# Calculated work function and density of states near the Fermi level for films with (100) faces

Using VASP 6.6.1 with PBE, we obtained the work function and density of states near the Fermi level of 9 films with (100) faces, listed in the table below. Structures used here come from earlier relaxations with PBEsol.

```json
[
  {"crystal": "Co3Ru3Si3Ge2Pb(100)", "crystal structure": "–", "film": "14 Å, Pb at the surface", "work function (eV)": 3.8, "DOS within 0.2 eV of the Fermi level (states/eV per atom)": 0.571},
  {"crystal": "W2Mo3(100)", "crystal structure": "–", "film": "13 Å, Mo at the surface", "work function (eV)": 4.1, "DOS within 0.2 eV of the Fermi level (states/eV per atom)": 0.736},
  {"crystal": "ZrAl3(100)", "crystal structure": "I4/mmm", "film": "6.0 Å", "work function (eV)": 4.3, "DOS within 0.2 eV of the Fermi level (states/eV per atom)": 0.691},
  {"crystal": "In3SbP2(100)", "crystal structure": "–", "film": "8 Å, P at the surface", "work function (eV)": 4.4, "DOS within 0.2 eV of the Fermi level (states/eV per atom)": 0.639},
  {"crystal": "CoGe(100)", "crystal structure": "C2/m", "film": "5.7 Å", "work function (eV)": 4.4, "DOS within 0.2 eV of the Fermi level (states/eV per atom)": 0.830},
  {"crystal": "GaPd2Sb(100)", "crystal structure": "–", "film": "7 Å, Sb at the surface", "work function (eV)": 4.5, "DOS within 0.2 eV of the Fermi level (states/eV per atom)": 0.446},
  {"crystal": "MnAlGe(100)", "crystal structure": "P4/nmm", "film": "5.8 Å", "work function (eV)": 4.5, "DOS within 0.2 eV of the Fermi level (states/eV per atom)": 0.754},
  {"crystal": "CoAuSiGe(100)", "crystal structure": "Pmn2_1", "film": "3.6 Å", "work function (eV)": 4.6, "DOS within 0.2 eV of the Fermi level (states/eV per atom)": 0.734},
  {"crystal": "Ni2SiGe(100)", "crystal structure": "P2_1", "film": "4.6 Å", "work function (eV)": 4.6, "DOS within 0.2 eV of the Fermi level (states/eV per atom)": 0.412}
]
```

Sorting the crystals by density of states near the Fermi level gives no recognizable pattern in the work function. Of all entries, CoGe(100) has the highest density of states near the Fermi level, 0.830 states/eV per atom, and Ni2SiGe(100) the lowest, 0.412 states/eV per atom.